Computed distance to the site's neighbours and density of states near the Fermi level for a set of point defects in crystals that contain copper

This table collects the distance to the site's neighbours and density of states near the Fermi level of 10 point defects in crystals that contain copper. The values come from r2SCAN calculations carried out in VASP 6.6.1.

| crystal | crystal structure | defect | mean distance to neighbours (Å) | DOS within 0.4 eV of the Fermi level (states/eV per atom) |
|---|---|---|---|---|
| BaCuP | P6_3/mmc | Ge-doped, cell of 24 atoms | 2.48 | 0.2 |
| SrGaCu2 | R-3m | 25% Cd | 2.60 | 0.4 |
| GaCuS2 | R-3m | Sn-doped, cell of 28 atoms | 2.62 | 0.3 |
| Al3Cu4Ru3 | Pm | 25% Pd | 2.68 | 0.6 |
| CoCuSn2 | P-3m1 | 11.1% Zn | 2.70 | 0.6 |
| Cu2Ru3Mo | P-6m2 | 8.33% Au | 2.73 | 0.9 |
| Hf2Al3Cu | R-3m | Pb-doped, cell of 24 atoms | 2.74 | 0.6 |
| Al5Cu3Ag2 | Cm | 16.7% Pt | 2.74 | 0.2 |
| AlInCu | Ima2 | 25% Zn | 2.77 | 0.3 |
| NiCuPd4Sn2 | Pmmm | 25% Pt | 2.79 | 0.4 |

Sorting by density of states near the Fermi level gives no consistent order in distance to the site's neighbours. The distance to the site's neighbours ranges from 2.48 Å for Ge-doped BaCuP to 2.79 Å for NiCuPd4Sn2 with 25% Pt.